**Poisson's ratio and maximum zone-centre phonon frequency without LO shift of crystals that contain germanium**

This brief covers 14 crystals that contain germanium. For each, it gives Poisson's ratio and maximum zone-centre phonon frequency without LO shift. The values come from PET-MAD-S 1.6 calculations run in UPET.

```
crystal            structure  Poisson's ratio  max. phonon at Γ, no LO shift (cm⁻¹)
Si7Ge                  P-43m           0.2369                                   499
HfAuGe                I4/mmm           0.3580                                   217
ZrWGe4                    P2           0.2133                                   262
KGeI3       cubic perovskite           0.2536                                    60
Ti2Pt2SiGe               R3m           0.3204                                   329
HfTiGe2                 Amm2           0.3541                                   270
Sr2Ca2SiGe            Pmn2_1           0.2101                                   238
BaMoGeO6                P312           0.3361                                   768
Si5GeSnC5                 Pm           0.2026                                   810
Ge5Pb                  I-4m2           0.2760                                   264
TaPdGe                P4/nmm           0.4386                                   234
Si8GeC3                   Cm           0.2492                                   787
Hf3Ge3N8                Imm2           0.2835                                   888
TiGeO4                  Cmmm           0.2548                                   810
```

At the top of the Poisson's ratio range is TaPdGe, with 0.4386. At the bottom is Si5GeSnC5, with 0.2026. There is no clear pattern between the maximum zone-centre phonon frequency without LO shift and the Poisson's ratio in this data. By maximum zone-centre phonon frequency without LO shift, Sr2Ca2SiGe and TaPdGe are almost equal, at 238 cm⁻¹ and 234 cm⁻¹. By Poisson's ratio, they are not, at 0.2101 and 0.4386.